### Density, band gap and volume per atom of selected crystals of space group Pmm2 that contain oxygen

Using vdW-DF-cx within SIESTA, we calculated the density, band gap and volume per atom of 9 crystals of space group Pmm2 that contain oxygen. The results are collected in the table. Unlike the other columns, the mean atomic mass is determined by the formula alone and not by the calculations.

| crystal | density (g/cm³) | band gap (eV) | mean atomic mass (u) | volume per atom (Å³) |
|---|---|---|---|---|
| ZrMnBr2O2 | 4.6 | 1.4 | 56 | 20.414 |
| ZrTiPb2O6 | 7.9 | 2.4 | 65 | 13.612 |
| HfSnPb2O6 | 9.5 | 2.1 | 81 | 14.185 |
| BaSrTi2O6 | 5.6 | 1.8 | 42 | 12.349 |
| ZrSnPb2O6 | 8.3 | 2.1 | 72 | 14.366 |
| ZnCu3O4 | 6.2 | 0.0 | 40 | 10.735 |
| TiSnPb2O6 | 8.4 | 1.9 | 68 | 13.441 |
| HfMnBr2O2 | 5.8 | 1.7 | 71 | 20.166 |
| TiMnBr2O2 | 4.4 | 0.2 | 49 | 18.426 |

Among the crystals considered, ZrTiPb2O6 has the largest band gap (2.4 eV), while ZnCu3O4 has the smallest (0.0 eV). In general, the density is higher where the band gap is larger, although the relation is not strict. One departure from the trend concerns ZrMnBr2O2 and ZnCu3O4: the band gap of ZrMnBr2O2 is larger (1.4 eV versus 0.0 eV), yet its density (4.6 g/cm³) is lower than that of ZnCu3O4 (6.2 g/cm³). Separating the 4 crystals that contain lead from the rest gives mean band gap values of 2.1 eV and 1.0 eV, respectively.